For 16 crystals that contain oxygen, the band gaps were obtained from revPBE calculations carried out with SIESTA 5.4.2, and the results are collected in the following table. The underlying structures are those obtained from an earlier relaxation with PBE. Mean atomic masses are fixed by the chemical formula and therefore require no calculation.

| crystal | mean atomic mass (u) | band gap (eV) |
|---|---|---|
| ZrO2 (Pca2_1) | 41 | 3.78 |
| SrHfAl2O6 (R32) | 42 | 3.72 |
| ZrO2 (P2_1/c) | 41 | 3.60 |
| HfSnPb2O6 (P4/mmm) | 81 | 2.26 |
| Zr3GeO8 (Immm) | 40 | 2.05 |
| SnO2 (P3_221) | 50 | 2.04 |
| NaBiO2 (C2/c) | 66 | 1.21 |
| NaCoO2 (R-3m) | 28 | 0.81 |
| La2MnNiO6 (Fm-3m) | 49 | 0.63 |
| GaAgO2 (R3m) | 52 | 0.37 |
| MnGeO4 (Cmmm) | 32 | 0.00 |
| TiNbO4 (Imm2) | 34 | 0.00 |
| Nb2VWO8 (C2/m) | 46 | 0.00 |
| Ta2Fe4O9 (P-3c1) | 49 | 0.00 |
| La4Ni3O8 (I4/mmm) | 57 | 0.00 |
| LiNb2BiO6 (P4/mmm) | 50 | 0.00 |

Splitting the table into the 3 crystals that contain zirconium and the remainder gives mean band gaps of 3.14 eV and 0.85 eV, respectively. Within this set, the mean atomic mass does not follow the band gap in any recognizable way.